## Results for crystals that contain iridium: mean nearest-neighbour distance and maximum atomic spin moment

Calculations with PBE in VASP gave the mean nearest-neighbour distance and maximum atomic spin moment of 9 crystals that contain iridium, which are listed in the table.

| crystal | mean nearest-neighbour distance (Å) | max. spin moment of an atom (μB) |
|---|---|---|
| CrIrO4 (Cmmm) | 1.93 | 2.0 |
| CoIr (Pm) | 2.55 | 1.7 |
| Co2NiIr (Pmmm) | 2.50 | 1.6 |
| IrRu2MoO8 (Pmmm) | 1.97 | 0.9 |
| Co6AgIr (P-3m1) | 2.48 | 1.7 |
| LiIrF6 (R-3) | 1.93 | 1.2 |
| CoIrW6 (Pm-3) | 2.55 | 0.7 |
| VIrSi (P-62m) | 2.45 | 1.2 |
| Sr2NiIrO6 (I4/m) | 2.09 | 1.6 |

Sorting by the maximum atomic spin moment did not bring the mean nearest-neighbour distance into any clear order here. CrIrO4 had the largest maximum atomic spin moment, at 2.0 μB, and CoIrW6 the smallest, at 0.7 μB.